We calculate the lattice parameter a, maximum zone-centre phonon frequency without LO shift and density of 10 crystals with the antifluorite structure with SevenNet-l3i5, using SevenNet 0.13.0, and collect the values in the table below.

| crystal | a (Å) | max. phonon at Γ, no LO shift (cm⁻¹) | density (g/cm³) |
|---|---|---|---|
| Pt2Si | 5.742 | 280 | 14.675 |
| Al2Mo | 6.128 | 219 | 4.326 |
| Ta2Ni | 5.900 | 174 | 13.604 |
| Ti2Ni | 5.828 | 207 | 5.181 |
| Li2O | 4.653 | 499 | 1.970 |
| Co2Si | 5.249 | 456 | 6.704 |
| Li2Se | 6.062 | 336 | 2.768 |
| V2Ni | 5.547 | 287 | 6.249 |
| Na2Se | 6.846 | 165 | 2.587 |
| Mg2Si | 6.361 | 197 | 1.980 |

In most cases, a crystal with a larger lattice parameter a has a lower maximum zone-centre phonon frequency without LO shift. The tendency does not hold for Al2Mo and Ta2Ni. With 6.128 Å against 5.900 Å, Al2Mo has the larger lattice parameter a, yet its maximum zone-centre phonon frequency without LO shift is higher: 219 cm⁻¹ against 174 cm⁻¹. Li2O has the highest maximum zone-centre phonon frequency without LO shift in the table, 499 cm⁻¹, and Na2Se has the lowest, 165 cm⁻¹.